# Distance to the site's neighbours and change in volume per atom of phosphorus-doped crystals

This entry collects distance to the site's neighbours and change in volume per atom of 10 phosphorus-doped crystals. We calculated everything with PBEsol, using Quantum ESPRESSO.

| crystal | crystal structure | defect | mean distance to neighbours (Å) | change in volume (%) |
|---|---|---|---|---|
| Ga2InCuO4 | P-6m2 | P-doped, cell of 32 atoms | 2.2099 | 4.01 |
| TaNbN2 | P-6m2 | P-doped, cell of 36 atoms | 2.3318 | 2.86 |
| Nb4CN2 | I-4m2 | P-doped, cell of 35 atoms | 2.3635 | 2.59 |
| ZrO2 | P2_1/c | P-doped, cell of 24 atoms | 2.5293 | 1.83 |
| ZnS | P6_3mc | P-doped, cell of 32 atoms | 2.3014 | 0.18 |
| YSe | I4/mmm | P-doped, −2.4% biaxial strain in the (001) plane, cell of 32 atoms | 2.7003 | -0.01 |
| Zn5CdS6 | P3m1 | P-doped, cell of 36 atoms | 2.3407 | -0.13 |
| HgSe | R3m | P-doped, −1.2% biaxial strain in the (111) plane, cell of 32 atoms | 2.4443 | -0.77 |
| Si7Sn | P-4m2 | P-doped, cell of 32 atoms | 2.3407 | -0.78 |
| ZnHgSeS | P3m1 | P-doped, cell of 36 atoms | 2.3092 | -1.03 |

In this table, distance to the site's neighbours and change in volume per atom don't show any clear relation. Mean change in volume per atom: -0.60 % for the 3 crystals that contain selenium, 1.51 % for all others.